Table: Poisson's ratio, transverse speed of sound, minimum optical phonon frequency and volume per atom for crystals of space group C2/m

Here we collect 9 crystals of space group C2/m and their Poisson's ratio, transverse speed of sound, minimum optical phonon frequency and volume per atom. Every value was calculated with PET-MAD-S 1.6, using UPET.

| crystal | Poisson's ratio | transverse speed of sound (km/s) | min. optical phonon at Γ (cm⁻¹) | volume per atom (Å³) |
|---|---|---|---|---|
| W2SiGeO8 | 0.26 | 4.4 | -427 | 9.74 |
| Ti3CN2 | 0.23 | 5.7 | 212 | 9.78 |
| Y2Sc3N5 | 0.17 | 5.3 | 149 | 12.69 |
| Ta3NbC2 | 0.31 | 2.8 | 109 | 13.89 |
| Hg3Os4Si3 | 0.36 | 1.7 | 30 | 17.22 |
| Hf3P4 | 0.18 | 2.9 | 94 | 19.95 |
| Ge6TeSe5 | 0.19 | 2.4 | -96 | 23.74 |
| LaPb2PS6 | 0.39 | 1.5 | 14 | 24.06 |
| SnPb3Te4 | 0.27 | 1.6 | 29 | 34.49 |

In terms of transverse speed of sound, LaPb2PS6 sits at the low end with 1.5 km/s and Ti3CN2 at the high end with 5.7 km/s. On the whole, the volume per atom and the transverse speed of sound move in opposite directions: a larger volume per atom tends to come with a lower transverse speed of sound. Ti3CN2 and W2SiGeO8 do not follow this. The volume per atom of Ti3CN2 is larger (9.78 Å³ versus 9.74 Å³), but its transverse speed of sound of 5.7 km/s is higher than the 4.4 km/s of W2SiGeO8.

If you see a negative frequency in the phonon table, that is an imaginary mode, and it means the structure is not stable in the form given here.